## Table of work function, mean nearest-neighbour distance and surface energy: films with (010) faces

This table holds the work function, mean nearest-neighbour distance and surface energy of 9 films with (010) faces, calculated with PBE in Quantum ESPRESSO.

```
crystal         crystal structure    film  work function (eV)  mean nearest-neighbour distance (Å)  surface energy (J/m²)
WP2(010)                   Cmc2_1  16.8 Å               4.939                                2.288                    1.4
CoWP(010)                    Pnma   7.5 Å               4.804                                2.292                    2.5
Sn3Te2(010)                P2_1/m   8.1 Å               4.304                                2.912                    0.2
Cs2ZrAsP(010)                Immm   8.0 Å               2.893                                2.961                    0.3
FeCo(010)                    Cmmm   8.1 Å               4.887                                2.415                    2.3
CoTe2(010)                   Pnnm  15.7 Å               4.747                                2.536                    0.3
TiTa(010)                    Cmmm   4.6 Å               4.418                                2.645                    2.1
ZrTiNb2N4(010)               C2/m   7.8 Å               3.357                                2.071                    2.5
Te(010)                     Pm-3m  13.7 Å               4.691                                3.103                    0.2
```

Sorting by surface energy roughly reverses the order by mean nearest-neighbour distance, since higher surface energies tend to come with smaller mean nearest-neighbour distances. One pair that does not fit is FeCo(010) (surface energy 2.3 J/m², mean nearest-neighbour distance 2.415 Å) and WP2(010) (surface energy 1.4 J/m², mean nearest-neighbour distance 2.288 Å). The surface energy of FeCo(010) is higher, and still its mean nearest-neighbour distance is larger. I split the table: the 3 crystals that contain tellurium average 0.2 J/m² in surface energy, the remaining ones 1.8 J/m².